Using PBE in SIESTA, we computed the density, mean nearest-neighbour distance and band gap of 8 crystals of four elements. The table summarizes these results. The mean atomic mass column requires no calculation. The formula alone determines it.

```
crystal             density (g/cm³)  mean nearest-neighbour distance (Å)  mean atomic mass (u)  band gap (eV)
KYTi2O6 (P4/mmm)              4.496                                2.095                  32.0          1.587
Zr2SiPbO8 (I-4m2)             5.844                                1.914                  45.5          1.717
Rb2TaNbO6 (Pmm2)              6.458                                2.106                  54.1          2.222
Ca2HfPtO6 (C2/m)              7.420                                2.120                  55.0          1.251
AlInAsN (R3m)                 5.274                                2.167                  57.7          0.000
Mg4SiSn3As8 (P3m1)            3.980                                2.541                  67.6          0.000
CsNaCd8P6 (Pmmm)              4.996                                2.809                  77.6          0.167
CuAuSn4Pb4 (C2)               9.333                                2.883                 156.4          0.000
```

Crystals with a larger mean nearest-neighbour distance tend to have a smaller band gap. The trend is not strict. An exception appears for CsNaCd8P6 and AlInAsN. Their mean nearest-neighbour distances are 2.809 Å and 2.167 Å, so the mean nearest-neighbour distance of CsNaCd8P6 is larger. Their band gaps are 0.167 eV and 0.000 eV, so the band gap of CsNaCd8P6 is larger.